### Films that contain hafnium compared by ionisation energy, band gap and electron affinity

Using CP2K 2026.2 at the PBE level, we have calculated the ionisation energy, band gap and electron affinity of 8 films that contain hafnium, and the table below sets them side by side. The starting point for these calculations was a set of structures already relaxed with PBEsol.

```
crystal        crystal structure    film  ionisation energy (eV)  band gap (eV)  electron affinity (eV)
HfVO4(100)                  Cmmm   6.5 Å                     6.4          0.571                    5.82
HfSnO4(010)               P2_1/c   7.2 Å                     7.7          2.365                    5.34
ZrHfS4(010)               P2_1/m   5.6 Å                     5.0          0.742                    4.24
HfTiO4(100)                 C2/m  10.0 Å                     6.0          1.999                    3.96
HfC(110)             zinc blende   3.5 Å                     3.8          0.641                    3.11
ZrHfO4(010)                 Pmmn   7.1 Å                     6.0          3.579                    2.43
SrHfO3(100)               I4/mcm   8.6 Å                     6.0          3.716                    2.29
Y2HfGeO7(010)                 Cm   4.6 Å                     4.9          3.182                    1.73
```

In the table, SrHfO3(100) has the largest band gap and HfVO4(100) the smallest, with values of 3.716 eV and 0.571 eV respectively. The table suggests that the band gap generally runs against the electron affinity: crystals whose electron affinity is larger mostly have a band gap that is smaller. HfSnO4(010) is one case that doesn't fit. Its electron affinity of 5.34 eV is larger than the 3.11 eV of HfC(110). Its band gap of 2.365 eV is larger than the 0.641 eV of HfC(110).